For 7 boron interstitials in crystals that contain silicon, I calculated the maximum shift of a host atom and defect formation energy with PET-OMAD-S as implemented in UPET 0.3.1. The results are collected in the following table.

```
crystal    crystal structure                                                                   defect  max. shift of a host atom (Å)  defect formation energy (eV)
Zr3Ti2Si3           P6_3/mcm                                         B interstitial, cell of 33 atoms                           0.01                         -0.91
ZrCuSi2               P4/nmm  B interstitial, −1% biaxial strain in the (001) plane, cell of 33 atoms                           0.35                          0.78
HfSi                    Pnma                                         B interstitial, cell of 33 atoms                           0.28                          1.39
Pt2MoSi3              Pmc2_1                                         B interstitial, cell of 25 atoms                           0.40                          1.47
TaSiAs                P4/nmm  B interstitial, +1% biaxial strain in the (001) plane, cell of 25 atoms                           0.31                          2.47
RuSi               CsCl type                                         B interstitial, cell of 33 atoms                           0.41                          2.91
SiB3                    Imma                                         B interstitial, cell of 33 atoms                           1.31                          3.10
```

There is a general tendency for the maximum shift of a host atom to be larger when the defect formation energy is higher. For the B interstitial in HfSi and the B interstitial in ZrCuSi2, the trend is reversed: the B interstitial in HfSi has the higher defect formation energy of the two (1.39 eV and 0.78 eV), but the maximum shift of a host atom of the B interstitial in HfSi (0.28 Å) is smaller than that of the B interstitial in ZrCuSi2 (0.35 Å).